**The mean nearest-neighbour distance and density of crystals of four elements**

This table covers 12 crystals of four elements. Their mean nearest-neighbour distance and density were obtained from calculations with PET-OMAD-S+D3(BJ) in UPET. Unlike the other columns, the mean atomic mass derives from the formula rather than from the calculations.

| crystal | structure | mean nearest-neighbour distance (Å) | density (g/cm³) | mean atomic mass (u) |
|---|---|---|---|---|
| NaBiTeSe | P3m1 | 2.87 | 5.47 | 109.6 |
| MgZnCd2Te4 | P-42m | 2.67 | 5.50 | 103.1 |
| WMoSe3S | Pmn2_1 | 2.47 | 8.35 | 91.5 |
| Cs2NaYBr6 | Fm-3m | 2.97 | 4.26 | 85.7 |
| MgZn3Cd2Se6 | P31m | 2.46 | 5.29 | 76.6 |
| ZrTiPb2O6 | P4mm | 2.06 | 8.26 | 64.9 |
| Ba2CaWO6 | I4/m | 2.12 | 6.91 | 59.5 |
| Ga4As2PN | Aem2 | 2.13 | 5.44 | 59.2 |
| ZrHf2GeO8 | Amm2 | 1.95 | 8.48 | 54.1 |
| Mg3ZnCd4S8 | Pm | 2.41 | 3.89 | 52.8 |
| Mg2Al3InO8 | Cm | 1.90 | 4.29 | 26.6 |
| Li8ZrSnO8 | Amm2 | 1.92 | 3.62 | 21.9 |

Among the crystals listed, Cs2NaYBr6 has the largest mean nearest-neighbour distance, at 2.97 Å, and Mg2Al3InO8 the smallest mean nearest-neighbour distance, at 1.90 Å. In most pairs of crystals, the one whose mean atomic mass is higher also has the larger mean nearest-neighbour distance. ZrTiPb2O6 has a higher mean atomic mass than Mg3ZnCd4S8 (64.9 u against 52.8 u), yet its mean nearest-neighbour distance is smaller, at 2.06 Å against 2.41 Å.

Such calculations leave open whether each of these crystals can be synthesized. Some of them have been described only theoretically.